For 10 crystals that contain oxygen, the band gap, net spin moment per atom and volume per atom were computed with PBE. The program used was VASP 6.6.1. The table summarises the results. These results do not settle whether each crystal can be made in practice. Some of the crystals considered here exist only on paper.

```
crystal,structure,band gap (eV),net moment per atom (μB),volume per atom (Å³)
CaZrFe2O6,R32,0.8,0.00,11.329
Li2VCrO4,C2/m,0.0,0.00,8.842
FeNiO3,R-3,0.0,0.00,9.149
K2LiOs2O6,R-3,0.0,0.09,14.312
CdCuSn2O4,Amm2,0.0,0.12,16.020
Li2NbMn3O8,C2/m,0.0,0.28,11.055
ZrMnB2O6,R-3,2.1,0.50,10.616
Na2MnO3,C2/m,1.4,0.50,10.700
BaSrDyTaO6,F-43m,0.0,0.50,15.294
Li2Fe3TeO8,P6_3mc,0.0,0.94,10.844
```

Of the crystals in the table, CdCuSn2O4 has the largest volume per atom, 16.020 Å³, and Li2VCrO4 has the smallest, 8.842 Å³. If we compare band gap and volume per atom, no consistent pattern emerges in this set.